Poisson's ratio, elastic constant C12 and elastic constant C11 for a set of crystals that contain tantalum

We calculated the Poisson's ratio, elastic constant C12 and elastic constant C11 of 11 crystals that contain tantalum with PET-OMat-S in UPET 0.3.1, and the table summarizes the results.

\begin{tabular}{lrrr}
\hline
crystal & Poisson's ratio & C12 (GPa) & C11 (GPa) \\
\hline
Ta2Nb3N5 (P-6m2) & 0.228 & 192 & 611 \\
TaN (P-62m) & 0.256 & 216 & 515 \\
Ta2Nb3V2C7 (R3m) & 0.245 & 168 & 514 \\
TaCrN2 (P4/mmm) & 0.333 & 255 & 404 \\
TaRu3 (Cu3Au type) & 0.307 & 209 & 354 \\
TiTaRhRu (P4mm) & 0.352 & 137 & 335 \\
Ta5Mo3 (P4/mmm) & 0.380 & 155 & 326 \\
Ba2TaRuO6 (P4/mmm) & 0.266 & 119 & 292 \\
TiTaCo3Ru3 (P4mm) & 0.316 & 170 & 292 \\
HfTaC2 (P-6m2) & 0.344 & 233 & 280 \\
TaCu (CsCl type) & 0.435 & 183 & 188 \\
\hline
\end{tabular}

Looking at the Poisson's ratio column, the largest value is 0.435 for TaCu and the smallest is 0.228 for Ta2Nb3N5. The Poisson's ratio and the elastic constant C11 tend to move in opposite directions here: a higher Poisson's ratio usually comes with a lower elastic constant C11. Compare TaCrN2 with Ba2TaRuO6. Although TaCrN2 has the higher Poisson's ratio (0.333 versus 0.266), its elastic constant C11 of 404 GPa is higher than the 292 GPa of Ba2TaRuO6. The same kind of deviation appears when TiTaRhRu is compared with TiTaCo3Ru3. The Poisson's ratio is higher for TiTaRhRu than for TiTaCo3Ru3, at 0.352 and 0.316 respectively, whereas the elastic constant C11 is higher for TiTaRhRu than for TiTaCo3Ru3, at 335 GPa against 292 GPa. The mean Poisson's ratio is 0.272 for the 3 crystals that contain nitrogen and 0.331 for all others.